For this exercise we take 10 point defects in crystals that contain calcium and tabulate their maximum gap near the Fermi level and defect formation energy, values that were calculated with r2SCAN using VASP.

| crystal | crystal structure | defect | max. gap near the Fermi level (eV) | defect formation energy (eV) |
|---|---|---|---|---|
| Ca3AsCl3 | Pm-3m | Cl-on-As antisite, cell of 28 atoms | 2.5 | 1.558 |
| Ca2Mg4Bi3As | P3m1 | Mg vacancy (site 1 of 4), cell of 29 atoms | 0.8 | 2.161 |
| CaMo2PbO8 | I-4 | O vacancy (site 2 of 2), cell of 23 atoms | 1.8 | 5.161 |
| CaWO4 | I4_1/a | W vacancy, cell of 23 atoms | 2.6 | 13.580 |
| Ca2Be4As3P | Cm | P-on-As antisite (site 3 of 3), cell of 50 atoms | 0.9 | -0.216 |
| CaZnBiF | P4/nmm | Ca-on-Zn antisite, cell of 32 atoms | 0.6 | -0.784 |
| Na3CaYSe4 | P-43m | Y vacancy, cell of 35 atoms | 3.1 | 9.003 |
| CsCaH3 | cubic perovskite | H vacancy, cell of 39 atoms | 2.6 | 1.350 |
| CaCO3 | R-3c | Ca vacancy, cell of 39 atoms | 5.6 | 10.888 |
| Ca3Zn2Cu2P4 | P-3m1 | Ca-on-Zn antisite, cell of 44 atoms | 0.2 | -0.058 |

The maximum gap near the Fermi level ranges from 0.2 eV for the Ca-on-Zn antisite in Ca3Zn2Cu2P4 up to 5.6 eV for the Ca vacancy in CaCO3. If we order the crystals by maximum gap near the Fermi level, the defect formation energy mostly increases along the list, so a larger maximum gap near the Fermi level tends to come with a higher defect formation energy. One exception is the H vacancy in CsCaH3 compared with the O vacancy in CaMo2PbO8. Its maximum gap near the Fermi level of 2.6 eV exceeds the 1.8 eV of the O vacancy in CaMo2PbO8, while its defect formation energy of 1.350 eV is lower than the 5.161 eV of the O vacancy in CaMo2PbO8. Taking the 3 crystals that contain oxygen as one group, we find a mean maximum gap near the Fermi level of 3.3 eV, and for all other crystals 1.5 eV. In what follows the defects are neutral, and the energies assume that atoms are exchanged with the pure elements.